In this experiment the bulk modulus, Poisson's ratio and longitudinal speed of sound of 12 crystals of space group Cmmm that contain oxygen were computed with PBE, and VASP 6.6.1 was used for all runs. The table collects the results.

| crystal | bulk modulus (GPa) | Poisson's ratio | longitudinal speed of sound (km/s) |
|---|---|---|---|
| Ir2RuWO8 | 259.85 | 0.3452 | 6.189 |
| RhIrO4 | 249.74 | 0.3236 | 6.453 |
| HfTeO4 | 172.50 | 0.3138 | 6.010 |
| MnGeO4 | 214.67 | 0.3047 | 7.902 |
| ScNbO4 | 183.12 | 0.2886 | 8.116 |
| GeSn3O8 | 177.36 | 0.2816 | 6.779 |
| HfGeO4 | 207.62 | 0.2744 | 6.767 |
| Hf2SiGeO8 | 223.47 | 0.2724 | 7.146 |
| NbAlO4 | 204.80 | 0.2623 | 8.637 |
| VAlO4 | 201.61 | 0.2611 | 9.280 |
| TaAlO4 | 210.71 | 0.2605 | 7.234 |
| Mg3ZnO4 | 155.42 | 0.2378 | 8.159 |

The highest Poisson's ratio in this set belongs to Ir2RuWO8 (0.3452) and the lowest to Mg3ZnO4 (0.2378). As a rule, where the Poisson's ratio is higher, the longitudinal speed of sound is lower. The Poisson's ratio of MnGeO4 is higher than that of HfGeO4, 0.3047 compared with 0.2744, and still its longitudinal speed of sound is higher: 7.902 km/s for MnGeO4, 6.767 km/s for HfGeO4. The series VAlO4 0.2611, NbAlO4 0.2623, TaAlO4 0.2605 shows no steady trend in Poisson's ratio as the changing element descends its group. A mean Poisson's ratio of 0.2613 is found for the 3 crystals that contain aluminium, compared with 0.2936 for all others. VAlO4 and TaAlO4 have nearly the same Poisson's ratio, 0.2611 and 0.2605, but clearly different longitudinal speed of sound: 9.280 km/s against 7.234 km/s.